## Computed density and mean nearest-neighbour distance across crystals that contain strontium

This page gives calculated density and mean nearest-neighbour distance for 14 crystals that contain strontium. The calculations were done in SevenNet 0.13.0 at the SevenNet-0 level. Keep in mind that the mean atomic mass is worked out from the formula alone. Calculations like these don't tell us whether all of these crystals can actually be made, and some of them exist only on paper.

```
crystal            structure  density (g/cm³)  mean nearest-neighbour distance (Å)  mean atomic mass (u)
SrCa3             Cu3Au type              1.9                                 4.00                  52.0
Sr4BiSb                 I4mm              4.8                                 3.37                 113.5
SrAl2            cubic Laves              3.3                                 3.10                  47.2
Sr2TeO                  R-3m              5.0                                 2.88                  79.7
Sr3SiO                  Pnma              3.9                                 2.70                  61.4
SrCu2As2              I4/mmm              6.3                                 2.66                  72.9
BaSrZrHfO6            P4/nmm              6.6                                 2.25                  59.1
KSrHf2O6              P4/mmm              6.7                                 2.25                  58.0
SrTaO3      cubic perovskite              7.8                                 2.20                  63.3
Sr2ZrHfO6               Pmm2              6.2                                 2.19                  54.1
Sr2ZrHfO6               Amm2              6.2                                 2.19                  54.1
Sr2NbInO6             P4/mmm              5.6                                 2.17                  47.9
Sr2HfNbO6             P2_1/c              6.6                                 2.17                  54.3
SrHfTiPbO6               I-4              7.8                                 2.13                  61.7
```

The 10 crystals that contain oxygen have a mean density of 6.2 g/cm³, the others one of 4.1 g/cm³. There is a rough trend that the mean nearest-neighbour distance is smaller where the density is higher. KSrHf2O6 and Sr2NbInO6 go the other way. Although the density of KSrHf2O6 (6.7 g/cm³) is higher than that of Sr2NbInO6 (5.6 g/cm³), the mean nearest-neighbour distance of KSrHf2O6 (2.25 Å) is larger than that of Sr2NbInO6 (2.17 Å).